**Results for crystals of space group R-3m: volume per atom, formation energy and effective electron mass**

Calculations with LAK in VASP give the volume per atom, formation energy and effective electron mass for each of the 13 crystals of space group R-3m in the table.

| crystal | volume per atom (Å³) | formation energy (eV/atom) | electron mass (mₑ) |
|---|---|---|---|
| K4CdAs2 | 38.97 | -0.5432 | 0.26 |
| CsPt2Te3 | 35.20 | -0.7802 | 0.28 |
| CsPt2Se3 | 29.84 | -0.8288 | 0.41 |
| CsLuS2 | 28.61 | -2.1157 | 0.46 |
| CsPt2S3 | 26.69 | -0.9242 | 0.53 |
| NaAgCl2 | 22.27 | -1.5145 | 0.39 |
| ZnPbS2 | 22.00 | -0.6796 | 0.24 |
| YInN2 | 13.98 | -0.9378 | 0.20 |
| Y2Sc2InN5 | 13.27 | -1.5470 | 0.40 |
| ScInN2 | 12.34 | -1.0054 | 0.76 |
| GaIn3N4 | 12.13 | 0.0361 | 0.11 |
| ZrHfO4 | 11.07 | -3.8053 | 1.06 |
| Sc2InB2N5 | 9.56 | -0.0126 | 0.34 |

With 0.0361 eV/atom, the formation energy of GaIn3N4 is the highest in the table. The formation energy of ZrHfO4, -3.8053 eV/atom, is the lowest. Crystals with a higher formation energy tend to have a smaller effective electron mass, though not without exception. Compare Sc2InB2N5 with YInN2: the formation energy is higher for Sc2InB2N5 (-0.0126 eV/atom) than for YInN2 (-0.9378 eV/atom), while the effective electron mass of Sc2InB2N5 (0.34 mₑ) is larger than that of YInN2 (0.20 mₑ). This is an exception to the tendency. Going down the group in the series CsPt2S3 -0.9242 eV/atom, CsPt2Se3 -0.8288 eV/atom, CsPt2Te3 -0.7802 eV/atom, the formation energy rises without interruption.